Calculated values of minimum direct gaps for crystals that contain nitrogen

Calculations with B3PW91, performed in PySCF, yield the minimum direct gaps of the 11 crystals that contain nitrogen listed below. All calculations use structures relaxed beforehand with PBEsol. The column of mean atomic masses does not derive from the calculations. It follows from the composition given by the formula.

\begin{tabular}{lrr}
\hline
crystal & minimum direct gap (eV) & mean atomic mass (u) \\
\hline
Li2CN2 (I4/mmm) & 5.52 & 11 \\
BN (zinc blende) & 10.85 & 12 \\
Li2SiN2 (I4/mmm) & 3.16 & 14 \\
B2PN (P3m1) & 2.41 & 17 \\
AlN (wurtzite) & 6.06 & 20 \\
KTiCuN2 (P-4m2) & 2.74 & 36 \\
AlGaIn2N4 (P3m1) & 1.85 & 48 \\
YN (WC type) & 1.15 & 51 \\
YN (rock salt) & 1.82 & 51 \\
GaInN2 (P3m1) & 1.68 & 53 \\
InN (wurtzite) & 0.96 & 64 \\
\hline
\end{tabular}

With respect to the minimum direct gap, the extremes are BN at 10.85 eV and InN at 0.96 eV. Crystals with a larger minimum direct gap tend to have a lower mean atomic mass. Of AlN and Li2SiN2, it is AlN that has the larger minimum direct gap (6.06 eV, against 3.16 eV for Li2SiN2). Its mean atomic mass, however, is higher: 20 u against 14 u. Averaged over the 3 crystals that contain indium, the minimum direct gap is 1.50 eV, compared with 4.21 eV for the others.